Below are 8 crystals of space group Cmcm with their formation energy, mean nearest-neighbour distance and density. Every value comes from a PET-OMat-S calculation in UPET.

```
crystal    formation energy (eV/atom)  mean nearest-neighbour distance (Å)  density (g/cm³)
Hf2Ag                           0.078                                3.004           12.643
MgAl2                           0.017                                2.913            2.363
LaAl                           −0.362                                2.974            4.681
K4P3                           −0.386                                2.857            1.915
ZrAl                           −0.468                                2.769            4.971
Na2AuAs                        −0.500                                2.767            5.641
Ta3N5                          −1.110                                2.005            9.774
Sc3AlInN5                      −1.278                                2.163            5.093
```

There is a tendency for the formation energy to be higher in crystals whose mean nearest-neighbour distance is larger. The tendency does not hold for LaAl and MgAl2. The mean nearest-neighbour distance of LaAl is larger (2.974 Å against 2.913 Å), but its formation energy is lower (−0.362 eV/atom against 0.017 eV/atom). Of all entries, Hf2Ag shows the largest mean nearest-neighbour distance and Ta3N5 the smallest mean nearest-neighbour distance.